# Minimum optical phonon frequency, maximum zone-centre phonon frequency without LO shift and mean nearest-neighbour distance of crystals of space group Immm, calculated values

The following table holds 8 crystals of space group Immm together with their minimum optical phonon frequency, maximum zone-centre phonon frequency without LO shift and mean nearest-neighbour distance, all calculated by me with PET-MAD-S 1.6 in UPET.

| crystal | min. optical phonon at Γ (cm⁻¹) | max. phonon at Γ, no LO shift (cm⁻¹) | mean nearest-neighbour distance (Å) |
|---|---|---|---|
| Zr2HfCN2 | 134.62 | 556 | 2.28 |
| TiSn3O8 | 102.00 | 769 | 2.00 |
| Al2Sn | 75.00 | 284 | 2.87 |
| CsO | 70.36 | 831 | 2.23 |
| GaIn2Se3 | −28.69 | 143 | 2.86 |
| HfNb4N5 | −85.03 | 598 | 2.20 |
| Li3Ag2F5 | −103.67 | 540 | 2.05 |
| TaNb2P3 | −125.45 | 404 | 2.46 |

Crystals with a higher maximum zone-centre phonon frequency without LO shift mostly have a smaller mean nearest-neighbour distance. The tendency does not hold for CsO and Li3Ag2F5: although the maximum zone-centre phonon frequency without LO shift of CsO (831 cm⁻¹) is higher than that of Li3Ag2F5 (540 cm⁻¹), the mean nearest-neighbour distance of CsO (2.23 Å) is larger than that of Li3Ag2F5 (2.05 Å). In this table Al2Sn has the largest mean nearest-neighbour distance, 2.87 Å, and TiSn3O8 the smallest, 2.00 Å.

In the table I list one phonon frequency as negative. That is how an imaginary frequency is written, and it means the structure is not stable in this form.